### Table of density and minimum optical phonon frequency for crystals of space group P3m1

I calculated the density and minimum optical phonon frequency of 11 crystals of space group P3m1 with PBEsol, using the unnamed plane-wave code, and the values are collected in the table below.

| crystal | density (g/cm³) | min. optical phonon at Γ (cm⁻¹) |
|---|---|---|
| Al3Sb2As | 4.1 | 32.7 |
| AlIn5Sb6 | 5.5 | 22.6 |
| AlInSbAs | 4.9 | 40.5 |
| TiV3Al2C2 | 4.8 | 107.4 |
| AlGa5SbN5 | 5.8 | 25.4 |
| Al3NiAg | 5.4 | 130.6 |
| CdZnS2 | 4.6 | 28.9 |
| CoCu2Ru | 10.1 | 93.0 |
| ZnCdHgSe3 | 6.5 | 23.7 |
| Ga6SbAs3P2 | 5.0 | 34.5 |
| TaVGe | 10.5 | 121.4 |

Of all the crystals here, Al3NiAg has the highest minimum optical phonon frequency, 130.6 cm⁻¹, and AlIn5Sb6 the lowest minimum optical phonon frequency, 22.6 cm⁻¹. In this table, density does not follow minimum optical phonon frequency in any consistent direction. If I take only the 5 crystals that contain antimony, the minimum optical phonon frequency averages 31.1 cm⁻¹. The others average 84.2 cm⁻¹.